For 13 crystals of space group F-43m, the band gap, formation energy and lattice parameter a below were calculated with AM05 in Quantum ESPRESSO.

```
crystal   band gap (eV)  formation energy (eV/atom)   a (Å)
Ag2HgSn             0.0                        0.10  6.8394
TiInFeCo            0.0                       -0.20  5.9584
Na2HgSn             0.0                       -0.20  7.2438
Li2HgSn             0.0                       -0.36  6.7318
TiGaFeCo            0.0                       -0.53  5.7215
LiYRhSb             0.8                       -0.84  6.5641
LiScRhSb            1.0                       -0.86  6.3597
Si5GeN8             3.4                       -0.92  7.8284
HfSi5N8             3.1                       -1.01  8.0127
TiCO4               3.5                       -1.99  7.3243
TiSnO4              3.9                       -2.13  8.6160
TiGeO4              4.4                       -2.30  8.1724
ZrTiO4              4.0                       -3.07  8.6910
```

The lattice parameter a tends to be larger where the band gap is larger. One exception: LiScRhSb has a larger band gap than Na2HgSn (1.0 eV against 0.0 eV), while its lattice parameter a is smaller (6.3597 Å against 7.2438 Å). The tendency also fails for LiYRhSb and Ag2HgSn. Although the band gap of LiYRhSb is larger (0.8 eV against 0.0 eV), its lattice parameter a is smaller (6.5641 Å against 6.8394 Å for Ag2HgSn). Mean lattice parameter a: 8.2009 Å for the 4 crystals that contain oxygen, 6.8066 Å for the rest. The lattice parameter a is largest for ZrTiO4 (8.6910 Å) and smallest for TiGaFeCo (5.7215 Å).